## Effective electron mass and band gap of crystals that contain zirconium

The values of effective electron mass and band gap shown here for 9 crystals that contain zirconium were obtained from calculations with revTPSS, run in VASP.

| crystal | structure | electron mass (mₑ) | band gap (eV) |
|---|---|---|---|
| Mg2ZrTiO6 | P4/mmm | 0.268 | 0.64 |
| ZrTi3O8 | Immm | 1.015 | 2.03 |
| ZrGe2SnO6 | R3m | 0.695 | 2.35 |
| ZrWMoO8 | Cm | 0.832 | 2.87 |
| ZrSi3O8 | C2/m | 1.174 | 3.16 |
| BaSrZr2O6 | R3m | 0.494 | 3.34 |
| ZrHf2TiO8 | I-42m | 2.830 | 3.40 |
| SrZrO3 | cubic perovskite | 0.495 | 3.41 |
| Sr3Zr2HfO9 | P4/mmm | 0.496 | 3.49 |

The effective electron mass and the band gap vary largely independently of one another across the table.